Computed longitudinal speed of sound, transverse speed of sound, shear modulus and density of selected crystals of space group Imm2

The table below gives the longitudinal speed of sound, transverse speed of sound, shear modulus and density of 14 crystals of space group Imm2, calculated with MACE-MPA-0 in MACE.

\begin{tabular}{lrrrr}
\hline
crystal & longitudinal speed of sound (km/s) & transverse speed of sound (km/s) & shear modulus (GPa) & density (g/cm³) \\
\hline
TiSi2GeO8 & 9.8 & 5.7 & 152.49 & 4.637 \\
ZrTiNbN3 & 7.5 & 3.6 & 90.02 & 6.899 \\
AlGaBP3 & 6.7 & 3.7 & 42.49 & 3.171 \\
ZrHfMoN3 & 6.1 & 3.0 & 85.34 & 9.381 \\
AlGaInP3 & 6.0 & 3.3 & 39.67 & 3.719 \\
Zr3Sn3N8 & 5.9 & 3.0 & 57.85 & 6.389 \\
TiNbMo2 & 5.9 & 2.8 & 65.24 & 8.428 \\
CaZn6O7 & 5.7 & 2.6 & 33.36 & 4.933 \\
Pd3Rh5Mo & 5.5 & 3.0 & 101.92 & 11.682 \\
Al5CoPd3 & 5.4 & 2.7 & 47.10 & 6.643 \\
Fe2Ni4Ir3 & 5.3 & 2.8 & 106.65 & 13.596 \\
Mg2Zn2CdS5 & 5.2 & 2.6 & 22.36 & 3.333 \\
AlGaTlP3 & 5.1 & 2.6 & 32.86 & 4.766 \\
Ca3MgSe4 & 4.4 & 2.1 & 14.36 & 3.126 \\
\hline
\end{tabular}

The highest density in the table belongs to Fe2Ni4Ir3, at 13.596 g/cm³, and the lowest to Ca3MgSe4, at 3.126 g/cm³. In most cases, a crystal whose shear modulus is higher also has a higher density. For TiSi2GeO8 and TiNbMo2, the relation is reversed. The shear modulus of TiSi2GeO8 is higher (152.49 GPa against 65.24 GPa), but its density is lower (4.637 g/cm³ against 8.428 g/cm³). Of the crystals listed, 3 contain molybdenum. Their mean density is 9.830 g/cm³, compared with 5.565 g/cm³ for the others.